### Computed values of Young's modulus, Poisson's ratio and bulk modulus: crystals of space group Pnma

Calculations with PBE in VASP gave the Young's modulus, Poisson's ratio and bulk modulus shown here for 7 crystals of space group Pnma.

| crystal | Young's modulus (GPa) | Poisson's ratio | bulk modulus (GPa) |
|---|---|---|---|
| MgAgP | 48 | 0.40 | 77.86 |
| CoReP | 280 | 0.33 | 276.92 |
| PtSi | 183 | 0.33 | 173.27 |
| YCoO3 | 241 | 0.29 | 195.78 |
| MgCuP | 123 | 0.28 | 94.11 |
| Li3NO4 | 101 | 0.28 | 74.83 |
| LiMgP | 96 | 0.23 | 58.46 |

A higher bulk modulus mostly goes with a higher Young's modulus in this set. Against the trend, MgAgP, although its bulk modulus (77.86 GPa) is higher than that of Li3NO4 (74.83 GPa), has a Young's modulus of 48 GPa, which is lower than the 101 GPa of Li3NO4. For the 3 entries that contain magnesium, the mean bulk modulus is 76.81 GPa, compared with 180.20 GPa for all other entries.